**Data brief: electron affinity and minimum direct gap of films that contain phosphorus**

This brief records the electron affinity and minimum direct gap calculated for 10 films that contain phosphorus. All values came from HSE06@PBE calculations run in GPAW. Structure relaxation had been done earlier with PBEsol.

```
crystal              crystal structure                   film  electron affinity (eV)  minimum direct gap (eV)
Zn2PI(11-20)                      P3m1                  8.1 Å                    3.11                    2.835
AlInP2(010)                         Cm                  8.0 Å                    3.43                    2.536
Ga3As2P(100)                      Imm2                  4.0 Å                    3.42                    2.468
InP(10-10)                    wurtzite                  3.6 Å                    3.26                    2.421
AlGaSbP(11-20)                     R3m                  4.1 Å                    3.39                    2.340
ZnGaPS(11-20)                      R3m                  5.7 Å                    4.27                    2.022
Al2Ga2In2As3P3(100)                  –  8 Å, P at the surface                    3.86                    1.811
Ga2InAs2P(100)                   I-4m2                  8.1 Å                    3.74                    1.718
Al3In2P5(100)                     Imm2                  6.0 Å                    4.75                    1.451
BPC2(110)                       P222_1                  8.6 Å                    4.43                    0.856
```

The electron affinity was largest for Al3In2P5(100), with 4.75 eV, and smallest for Zn2PI(11-20), with 3.11 eV. Crystals with a larger minimum direct gap mostly had a smaller electron affinity. An exception appeared between AlInP2(010) and InP(10-10). The minimum direct gap was 2.536 eV for AlInP2(010) and 2.421 eV for InP(10-10), but the electron affinity was 3.43 eV and 3.26 eV, so the electron affinity of AlInP2(010) was larger.